# Results for calcium-doped crystals that contain nitrogen: change in volume per atom, substitution energy and distance to the site's neighbours

We calculated the change in volume per atom, substitution energy and distance to the site's neighbours of 6 calcium-doped crystals that contain nitrogen. The calculations used MACE-MPA-0 and were run in MACE.

| crystal | crystal structure | defect | change in volume (%) | substitution energy (eV) | mean distance to neighbours (Å) |
|---|---|---|---|---|---|
| SrHfC3N6 | R3 | Ca-doped, cell of 44 atoms | -1.49 | -0.1 | 2.48 |
| YSc2N3 | Immm | Ca-doped, cell of 30 atoms | 0.17 | 1.9 | 2.42 |
| YSc2InN4 | I-4m2 | Ca-doped, cell of 32 atoms | -0.06 | 2.0 | 2.39 |
| Y2ScInN4 | R-3m | Ca-doped, cell of 32 atoms | 1.51 | 2.1 | 2.45 |
| YScGaN3 | P3m1 | Ca-doped, cell of 24 atoms | 2.43 | 2.2 | 2.39 |
| ScAl3N4 | Cm | Ca-doped, cell of 32 atoms | 1.43 | 3.1 | 2.20 |

As a tendency, the distance to the site's neighbours is smaller in crystals whose substitution energy is higher. Ca-doped Y2ScInN4 and Ca-doped YSc2N3 go against this. Ca-doped Y2ScInN4 has a higher substitution energy (2.1 eV against 1.9 eV), yet its distance to the site's neighbours is larger (2.45 Å against 2.42 Å).

We consider neutral defects only. Their energies assume that atoms are exchanged with the pure elements.